Calculations with r2SCAN, run in VASP 6.6.1, gave the minimum direct gap and density of 8 crystals of space group Pmma, which are listed in the table. Whether all of these crystals can be made was not settled by these calculations. Some of them exist only on paper.

| crystal | minimum direct gap (eV) | density (g/cm³) |
|---|---|---|
| LaZrNO2 | 1.741 | 6.35 |
| TiSiO4 | 3.847 | 1.90 |
| NaLaZr2O6 | 4.197 | 5.39 |
| HfSnO4 | 3.692 | 4.94 |
| ZrSiO4 | 4.678 | 2.20 |
| YHfNO2 | 1.474 | 7.72 |
| LuHfNO2 | 1.694 | 9.94 |
| HfSiO4 | 4.847 | 3.31 |

The highest density in the table was found for LuHfNO2 (9.94 g/cm³), the lowest density for TiSiO4 (1.90 g/cm³). The density and the minimum direct gap mostly ran in opposite directions: crystals with a higher density generally showed a smaller minimum direct gap. The tendency did not hold for HfSiO4 and TiSiO4. Although the density of HfSiO4 was higher (3.31 g/cm³, compared with 1.90 g/cm³), its minimum direct gap came out larger (4.847 eV, compared with 3.847 eV). Along the series TiSiO4 1.90 g/cm³, ZrSiO4 2.20 g/cm³, HfSiO4 3.31 g/cm³, in which one element moved down its group while the rest stayed the same, every step raised the density. Splitting the table gave a mean density of 8.00 g/cm³ for the 3 crystals that contain nitrogen and of 3.55 g/cm³ for the rest.